We take 13 crystals that contain copper and compare their mean nearest-neighbour distances, calculated with PET-OMAD-S using UPET. The mean atomic mass is not a calculated result. It follows directly from the formula.

```
crystal       structure  mean nearest-neighbour distance (Å)  mean atomic mass (u)
BaCaCu2O4          Amm2                                2.031                    46
NaCuMoN2          P-4m2                                2.135                    42
Cu2ClF           P4/mmm                                2.213                    45
GaCuSe2          Pmn2_1                                2.367                    73
CdCu2SnTe2S2       Fmm2                                2.420                    85
NiCuRu             Fmm2                                2.450                    74
Ga3Cu2            P-3m1                                2.469                    67
Cu3AuGe4           P2/m                                2.475                    85
ZnCuAg             Imma                                2.554                    79
Cu2Pt            P2_1/m                                2.557                   107
InCuTe2             R3m                                2.624                   108
CuAuSn2           P-3m1                                2.671                   124
GaCuTeSe         P4/mmm                                2.691                    85
```

The largest mean nearest-neighbour distance belongs to GaCuTeSe, at 2.691 Å, and the smallest mean nearest-neighbour distance to BaCaCu2O4, at 2.031 Å. Crystals with a higher mean atomic mass tend to have a larger mean nearest-neighbour distance as well, though not in every case. The trend fails for CdCu2SnTe2S2 and Ga3Cu2. CdCu2SnTe2S2 leads in mean atomic mass, 85 u to 67 u, and yet its mean nearest-neighbour distance of 2.420 Å is smaller than the 2.469 Å of Ga3Cu2.